For 12 crystals that contain bismuth, we calculated the mean nearest-neighbour distances with PBE in Quantum ESPRESSO, and the results are gathered in the table below. We should keep in mind that the mean atomic mass comes from the formula alone, not from the calculations.

| crystal | mean atomic mass (u) | mean nearest-neighbour distance (Å) |
|---|---|---|
| ScFe2BiO6 (R3) | 46.16 | 2.0158 |
| Hg2Bi (cubic Laves) | 203.39 | 3.2456 |
| Hf6CoBi2 (P-62m) | 171.98 | 2.8396 |
| NaBiTeSe (P3m1) | 109.64 | 2.8709 |
| NaHf2BiO6 (P4mm) | 68.49 | 2.1145 |
| CdBi2O6 (P4_2/mnm) | 69.60 | 2.1723 |
| Mg2Bi (I4/mmm) | 85.86 | 3.2518 |
| Ga2BiAs (P-4m2) | 105.84 | 2.5985 |
| Ba2ZnBiP (Ima2) | 116.00 | 2.9273 |
| Sc3BiO6 (R3) | 43.98 | 2.1077 |
| Ca2LiBiO4 (P4/mmm) | 45.01 | 2.2433 |
| NaBiSe2 (P4/mmm) | 97.48 | 2.9068 |

Mg2Bi has the largest mean nearest-neighbour distance of the table, 3.2518 Å. At the other end is ScFe2BiO6, with 2.0158 Å. There is a general tendency for the mean atomic mass to be higher in crystals whose mean nearest-neighbour distance is larger. Compare Mg2Bi with Hf6CoBi2. Although the mean nearest-neighbour distance of Mg2Bi (3.2518 Å) is larger than that of Hf6CoBi2 (2.8396 Å), the mean atomic mass of Mg2Bi (85.86 u) is lower than that of Hf6CoBi2 (171.98 u).

It is worth remembering that not all crystals considered here are known to be makeable. Calculations of this kind cannot settle that, and some exist only on paper.